# Computed elastic constant C12, elastic constant C13 and elastic constant C11 for crystals that contain indium

What we had here were 9 crystals that contain indium, and for each of them we calculated the elastic constant C12, elastic constant C13 and elastic constant C11 with PET-OMAD-S, using UPET 0.3.1.

```
crystal            C12 (GPa)  C13 (GPa)  C11 (GPa)
InBiTe (P3m1)          36.86         37       47.1
InCdPS (R3m)           42.35         38      100.2
InCuTe2 (P3m1)         43.12         28       66.2
AlGa3InP5 (R3m)        47.97         40      135.3
In3Au2Bi (R3m)         57.89         58       79.8
AlGa2InP4 (I-42m)      58.78         59      108.2
InSbSe3 (R3m)          64.29         47       59.5
Y2InN3 (I4/mmm)        73.33        100      293.7
InAu2 (I4/mmm)         92.81        101      101.8
```

For elastic constant C13, the range ran from 28 GPa for InCuTe2 up to 101 GPa for InAu2. Crystals whose elastic constant C13 was higher usually had an elastic constant C12 that was higher as well, with some exceptions. An exception we marked was InBiTe. Its elastic constant C13 of 37 GPa was higher than the 28 GPa of InCuTe2, but its elastic constant C12 of 36.86 GPa came out lower than the 43.12 GPa of InCuTe2.